## Comparing density, Grüneisen parameter and heat capacity at 300 K across crystals of three elements

The density, Grüneisen parameter and heat capacity at 300 K shown below were not measured but calculated, with PBEsol in VASP, for 7 crystals of three elements.

| crystal | structure | density (g/cm³) | Grüneisen parameter at 300 K | isobaric heat capacity at 300 K (J/(K·mol of atoms)) |
|---|---|---|---|---|
| Au2SnBi | P-6m2 | 12.5 | 2.15 | 26 |
| TaNiSi | half-Heusler | 10.1 | 1.62 | 23 |
| ZrTa2C3 | I4/mmm | 11.8 | 2.00 | 19 |
| ZnSiAs2 | I-42d | 4.7 | 0.71 | 23 |
| Mg4Te3Se | P-43m | 3.7 | 0.41 | 23 |
| Y4Sb3P | Pm-3m | 5.8 | 1.71 | 24 |
| TiAlAu2 | Heusler | 12.0 | 2.59 | 25 |

If we sort the table by density, Au2SnBi comes out on top with 12.5 g/cm³, and Mg4Te3Se sits at the bottom with 3.7 g/cm³. As a rule of thumb for this table, a larger Grüneisen parameter mostly comes with a higher density, even if not every pair of crystals follows it. The comparison of Y4Sb3P with TaNiSi goes against the trend. Although Y4Sb3P has the larger Grüneisen parameter of the two, 1.71 rather than 1.62, its density is lower: 5.8 g/cm³ against 10.1 g/cm³.